**Crystals that contain aluminium: Fermi velocity, density of states near the Fermi level, formation energy and band gap**

For 11 crystals that contain aluminium, the Fermi velocity, density of states near the Fermi level, formation energy and band gap were calculated at the rSCAN level using VASP 6.6.1. The results are collected in the following table.

| crystal | structure | mean Fermi velocity (×10⁵ m/s) | DOS within 0.2 eV of the Fermi level (states/eV per atom) | formation energy (eV/atom) | band gap (eV) |
|---|---|---|---|---|---|
| AlBSbAs | P3m1 | 4.571 | 0.18 | 0.2910 | 0.0 |
| AlInSbN | R3m | 4.415 | 0.20 | -0.1084 | 0.0 |
| Al2Cu | antifluorite | 11.881 | 0.27 | -0.2099 | 0.0 |
| LiAlAg2 | Heusler | 12.712 | 0.26 | -0.2262 | 0.0 |
| Al2NiCu | Heusler | 10.672 | 0.22 | -0.4609 | 0.0 |
| AlRu | CsCl type | 5.855 | 0.75 | -0.7056 | 0.0 |
| AlWN2 | P3m1 | 2.427 | 0.65 | -0.7907 | 0.0 |
| LiAl2Ir | Heusler | 8.138 | 0.37 | -0.8109 | 0.0 |
| Al2NiPt | Heusler | 8.312 | 0.37 | -0.8626 | 0.0 |
| Al2NiRh | Heusler | 5.061 | 0.59 | -0.8648 | 0.0 |
| Ti2AlN | R3m | 3.761 | 0.44 | -1.3026 | 0.0 |

- Crystals with a higher density of states near the Fermi level tend to have a lower formation energy.
- The trend does not hold for every pair. AlRu has the higher density of states near the Fermi level (0.75 states/eV per atom against 0.37 states/eV per atom), yet its formation energy is higher than that of Al2NiPt (-0.7056 eV/atom against -0.8626 eV/atom).
- Another counterexample follows from the values for Al2Cu and Al2NiCu. The density of states near the Fermi level is 0.27 states/eV per atom for Al2Cu and 0.22 states/eV per atom for Al2NiCu, and the formation energy is -0.2099 eV/atom for Al2Cu and -0.4609 eV/atom for Al2NiCu, so Al2Cu has the higher density of states near the Fermi level but its formation energy is higher.
- The highest formation energy in the table belongs to AlBSbAs, with 0.2910 eV/atom. The lowest belongs to Ti2AlN, with -1.3026 eV/atom.